Calculated electron affinity, ionisation energy and minimum direct gap: films with (100) faces

The following 10 films with (100) faces are listed with their electron affinity, ionisation energy and minimum direct gap, as calculated in GPAW 26.7.0 with PBE0@PBE. Structures: relaxed with PBEsol prior to these calculations.

| crystal | crystal structure | film | electron affinity (eV) | ionisation energy (eV) | minimum direct gap (eV) |
|---|---|---|---|---|---|
| ZrHfO4(100) | Pmmn | 5.4 Å | 1.2 | 6.21 | 5.1 |
| Y3P3Se2O10(100) | – | 10 Å, Se at the surface | 1.8 | 5.55 | 3.7 |
| BaLiTeF(100) | P4/nmm | 4.5 Å | 2.0 | 5.69 | 3.7 |
| BaPbH2Cl2(100) | – | 9 Å, Pb at the surface | 2.2 | 5.80 | 3.7 |
| SiGeN2O(100) | – | 10 Å, N at the surface | 3.0 | 8.13 | 5.3 |
| HfMoO5(100) | Pmn2_1 | 3.8 Å | 3.4 | 8.34 | 5.2 |
| AlIn2SbP2(100) | Imm2 | 10.5 Å | 3.7 | 5.63 | 2.3 |
| Pb4TeSe2S(100) | C2/m | 21.3 Å | 4.1 | 5.66 | 1.6 |
| Ga3SbAs2(100) | Imm2 | 6.2 Å | 4.2 | 5.53 | 1.9 |
| GaInO3(100) | C2/m | 19.1 Å | 4.2 | 8.30 | 4.1 |

The largest minimum direct gap belongs to SiGeN2O(100), at 5.3 eV. The smallest belongs to Pb4TeSe2S(100), at 1.6 eV. The table shows a tendency toward a larger minimum direct gap in crystals with a higher ionisation energy. Pb4TeSe2S(100) and Y3P3Se2O10(100) depart from this. The ionisation energy of Pb4TeSe2S(100) is higher (5.66 eV against 5.55 eV), but its minimum direct gap is smaller (1.6 eV against 3.7 eV). Similar ionisation energy, different minimum direct gap: Y3P3Se2O10(100) (5.55 eV, 3.7 eV) and Ga3SbAs2(100) (5.53 eV, 1.9 eV). Of the crystals listed, 5 contain oxygen. Their mean minimum direct gap is 4.7 eV, against 2.6 eV for the others.